Calculated formation energy, effective electron mass and density of crystals that contain silver

Listed below are 7 crystals that contain silver, each with its formation energy, effective electron mass and density, all calculated with N12 as implemented in VASP 6.6.1.

```
crystal	structure	formation energy (eV/atom)	electron mass (mₑ)	density (g/cm³)
Ca2InAgSe4	I-42m	-0.95	0.2	4.15
CaMgInAgSe4	I-4	-0.82	0.2	4.37
Mg2InAgSe4	I-42m	-0.69	0.1	4.58
AlAgSiS4	I-4	-0.65	0.4	3.21
LiGa2AgSe4	I-4	-0.63	0.2	4.96
Al2AgAuS4	I-4	-0.57	0.2	4.95
AlCd2AgSe4	I-42m	-0.52	0.1	5.33
```

The density ranges from 3.21 g/cm³ for AlAgSiS4 to 5.33 g/cm³ for AlCd2AgSe4. Crystals with a higher formation energy tend, on the whole, to have a higher density as well. AlAgSiS4 departs from this tendency. Its formation energy is higher than that of CaMgInAgSe4 (-0.65 eV/atom against -0.82 eV/atom), yet its density is lower (3.21 g/cm³ against 4.37 g/cm³).